## Density of states near the Fermi level and maximum atomic spin moment across crystals of space group P4/mmm

Below are density of states near the Fermi level and maximum atomic spin moment of 11 crystals of space group P4/mmm. The values come from PBE calculations run in VASP 6.6.1.

```
crystal      DOS within 0.2 eV of the Fermi level (states/eV per atom)  max. spin moment of an atom (μB)
Mn2ZnCdO4                                                          0.1                             4.472
Fe2NiRh                                                            1.0                             3.159
Fe7NiN2                                                            0.9                             2.927
AlFeNi6                                                            0.8                             2.861
Ca2VMnO6                                                           0.2                             2.716
MnAl2Cu                                                            0.4                             2.216
MnAl2Ni                                                            0.5                             2.209
Ti2Co5NiMo2                                                        1.0                             1.345
TiNb3Co4                                                           0.9                             1.316
Ba2VMoO6                                                           0.4                             1.019
K2IrMoO6                                                           0.4                             0.394
```

The largest maximum atomic spin moment in the table belongs to Mn2ZnCdO4 (4.472 μB), the smallest to K2IrMoO6 (0.394 μB). Maximum atomic spin moment and density of states near the Fermi level show no clear relation in this table.